The following table reports calculated transverse speed of sound, density and Young's modulus for 10 crystals that contain oxygen. The calculations were made with MACE-MPA-0+D3(BJ), and MACE was used throughout.

| crystal | structure | transverse speed of sound (km/s) | density (g/cm³) | Young's modulus (GPa) |
|---|---|---|---|---|
| HfGeO4 | Pc | 3.20 | 8.3 | 222 |
| BaSrBi4O12 | P2/m | 2.02 | 6.7 | 72 |
| LaScSi2O7 | C2 | 3.76 | 4.1 | 154 |
| KScSn2O6 | Amm2 | 3.54 | 5.1 | 165 |
| Ba3HfTi2O9 | P-3m1 | 3.92 | 6.8 | 262 |
| HfTiAl4O10 | Amm2 | 4.35 | 4.8 | 234 |
| Si3GeO8 | P2/m | 6.33 | 4.7 | 461 |
| Ba2YBiO6 | P4/mmm | 3.09 | 6.8 | 164 |
| SrCaO4 | C2/m | 2.87 | 3.8 | 84 |
| SrTi2PbO6 | Fm-3m | 3.94 | 6.6 | 259 |

The values of density lie between 3.8 g/cm³, found for SrCaO4, and 8.3 g/cm³, found for HfGeO4. The values of the density and those of the transverse speed of sound vary independently of one another, as far as this table shows. BaSrBi4O12 and SrTi2PbO6 have nearly the same density (6.7 g/cm³ and 6.6 g/cm³) but clearly different values of transverse speed of sound (2.02 km/s and 3.94 km/s). Of the crystals listed, 3 contain barium. Their mean density is 6.8 g/cm³, compared with 5.3 g/cm³ for the others.